Listed below are 8 films with (100) faces together with their electron affinity, ionisation energy and minimum direct gap, each obtained from a PBEsol calculation in Quantum ESPRESSO.

| crystal | crystal structure | film | electron affinity (eV) | ionisation energy (eV) | minimum direct gap (eV) |
|---|---|---|---|---|---|
| Zn3Hg3Te2Se4(100) | – | 11 Å, Te at the surface | 4.391 | 4.845 | 0.454 |
| GaInO3(100) | C2/m | 6.4 Å | 4.818 | 6.809 | 2.036 |
| PbBrF(100) | P4/nmm | 8.3 Å | 3.159 | 6.451 | 3.318 |
| GaCu2BS4(100) | I-4 | 10.2 Å | 4.551 | 5.506 | 1.134 |
| Al2Ga2P3Cl3(100) | – | 10 Å, P at the surface | 4.230 | 5.522 | 1.489 |
| TaBiTe4(100) | Pmn2_1 | 3.9 Å | 3.714 | 5.516 | 1.900 |
| Ge2Sn(100) | C2/m | 6.3 Å, H-capped | 3.851 | 4.631 | 0.812 |
| Rb2CdCl4(100) | I4/mmm | 13.0 Å | 3.109 | 6.202 | 3.324 |

The ionisation energy ranges from 4.631 eV for Ge2Sn(100) up to 6.809 eV for GaInO3(100). Taken as a whole, the table suggests that a higher ionisation energy usually accompanies a larger minimum direct gap. Rb2CdCl4(100) and GaInO3(100) illustrate an exception: the minimum direct gap of Rb2CdCl4(100) (3.324 eV) is larger than that of GaInO3(100) (2.036 eV), but the ionisation energy of Rb2CdCl4(100) (6.202 eV) is lower than that of GaInO3(100) (6.809 eV).